# Films that contain hafnium: density of states near the Fermi level, work function, surface energy and mean nearest-neighbour distance

We report the density of states near the Fermi level, work function, surface energy and mean nearest-neighbour distance of 10 films that contain hafnium. The values were obtained from LDA calculations in GPAW.

| crystal | crystal structure | film | DOS within 0.2 eV of the Fermi level (states/eV per atom) | work function (eV) | surface energy (J/m²) | mean nearest-neighbour distance (Å) |
|---|---|---|---|---|---|---|
| Hf2Cu(110) | I4/mmm | 4.4 Å | 1.34 | 4.24 | 2.124 | 2.5490 |
| Hf2Ta3(100) | C2/m | 20.7 Å | 1.26 | 3.62 | 2.141 | 2.7696 |
| ZrHfAs4(100) | Pmn2_1 | 3.6 Å | 0.25 | 4.67 | 1.215 | 2.5384 |
| HfTiSi3Ge(100) | C2 | 4.3 Å | 0.58 | 4.31 | 1.766 | 2.4798 |
| HfTiN2(11-20) | P-6m2 | 4.5 Å | 0.67 | 3.93 | 3.137 | 1.9913 |
| CaHfPt2(010) | Amm2 | 5.1 Å | 0.62 | 3.95 | 1.610 | 2.6808 |
| HfGe2(001) | Cmcm | 3.7 Å | 0.76 | 4.53 | 1.561 | 2.5867 |
| HfC(110) | rock salt | 8.1 Å | 0.44 | 4.02 | 4.081 | 2.2178 |
| HfTiGe2(010) | Amm2 | 5.6 Å | 0.87 | 4.31 | 1.907 | 2.6395 |
| HfSi(100) | Pnma | 10.2 Å | 0.50 | 3.09 | 2.806 | 2.5226 |

The largest work function in the table belongs to ZrHfAs4(100), at 4.67 eV, and the smallest work function to HfSi(100), at 3.09 eV. Crystals with a larger work function tend to have a lower surface energy. The tendency does not hold for HfC(110) and Hf2Ta3(100). Although HfC(110) has a larger work function, 4.02 eV compared with 3.62 eV, its surface energy of 4.081 J/m² is higher than the 2.141 J/m² of Hf2Ta3(100). The same kind of deviation occurs for Hf2Cu(110) and CaHfPt2(010). Hf2Cu(110) shows the larger work function of the two, 4.24 eV compared with 3.95 eV. Its surface energy is still higher than that of CaHfPt2(010), 2.124 J/m² compared with 1.610 J/m². HfTiN2(11-20) and CaHfPt2(010) match closely in work function (3.93 eV, 3.95 eV) but not in surface energy (3.137 J/m², 1.610 J/m²). For the 3 crystals that contain germanium, the mean work function is 4.38 eV. The remaining crystals average 3.93 eV.